**Density and formation energy for a set of crystals that contain indium**

The data set covers 7 crystals that contain indium. For each of them the table gives the density and formation energy, calculated with r2SCAN+D3(BJ) in the unnamed code.

```
crystal,structure,density (g/cm³),formation energy (eV/atom)
InCuAu2,P-6m2,13.9,0.036
InAg6Sn,P4/mmm,10.1,-0.003
Ga2In2AsN3,P3m1,6.3,-0.153
In3As2P,Pmm2,5.4,-0.363
In2Cu2Se3S,C2,5.6,-0.572
ScInSe3,P3m1,4.8,-1.144
ScInS3,P3m1,3.5,-1.371
```

On the whole, a higher formation energy goes with a higher density in this table. Compare In3As2P with In2Cu2Se3S. With -0.363 eV/atom against -0.572 eV/atom, In3As2P has a higher formation energy, yet its density of 5.4 g/cm³ is lower than the 5.6 g/cm³ of In2Cu2Se3S. In this table InCuAu2 reaches the highest formation energy, 0.036 eV/atom, while ScInS3 has the lowest formation energy, -1.371 eV/atom.